### Work function and density of states near the Fermi level for a set of films that contain niobium

This file holds work function and density of states near the Fermi level for 10 films that contain niobium. The values come from PBEsol calculations run in SIESTA. The structures used here come from an earlier relaxation with r2SCAN.

| crystal | crystal structure | film | work function (eV) | DOS within 0.2 eV of the Fermi level (states/eV per atom) |
|---|---|---|---|---|
| NbB2(10-11) | P6/mmm | 4.2 Å | 4.554 | 0.28 |
| TiNbSi2Ge2(100) | C2 | 6.4 Å | 4.146 | 0.55 |
| TiNb2Mo3(110) | P4/mmm | 9.0 Å | 4.233 | 1.05 |
| Nb2Mo3(110) | I4/mmm | 9.0 Å | 4.162 | 0.79 |
| Ti2NbN3(001) | I4/mmm | 12.8 Å | 3.150 | 0.47 |
| NbWSi2Ge2(100) | C2/m | 8.1 Å | 4.203 | 0.55 |
| Nb8Sn(100) | I4/mmm | 9.8 Å | 3.380 | 1.20 |
| NbW4(110) | I4/mmm | 9.0 Å | 4.392 | 0.70 |
| NbS(11-20) | NiAs type | 8.1 Å | 3.840 | 0.80 |
| TiNb2N3(010) | Cmcm | 15.3 Å | 3.250 | 0.42 |

Knowing the density of states near the Fermi level of a crystal here does not help predict its work function. Among these crystals, the density of states near the Fermi level of Nb8Sn(100) is highest, at 1.20 states/eV per atom. The density of states near the Fermi level of NbB2(10-11) is lowest, at 0.28 states/eV per atom.